Computed Young's modulus, Poisson's ratio and band gap of crystals that contain lead

For 6 crystals that contain lead, r2SCAN calculations in the unnamed plane-wave code yield the Young's modulus, Poisson's ratio and band gap shown in the table.

| crystal | structure | Young's modulus (GPa) | Poisson's ratio | band gap (eV) |
|---|---|---|---|---|
| SnPb3Se4 | Cmmm | 76 | 0.2560 | 0.151 |
| Pb2SeS | P4/mmm | 76 | 0.2654 | 0.561 |
| GePb | wurtzite | 60 | 0.2662 | 0.000 |
| Pb4SeS3 | Pm-3m | 78 | 0.2664 | 0.621 |
| RbPb2AsBr2 | P-6m2 | 35 | 0.3044 | 0.415 |
| In3Pb | Cmmm | 14 | 0.4427 | 0.000 |

In general, where the Young's modulus is higher, the band gap is larger too. SnPb3Se4 and RbPb2AsBr2 go the other way. SnPb3Se4 has the higher Young's modulus, 76 GPa against 35 GPa, and still its band gap is smaller, 0.151 eV against 0.415 eV. Pb4SeS3 has the highest Young's modulus in the table, at 78 GPa, and In3Pb the lowest, at 14 GPa.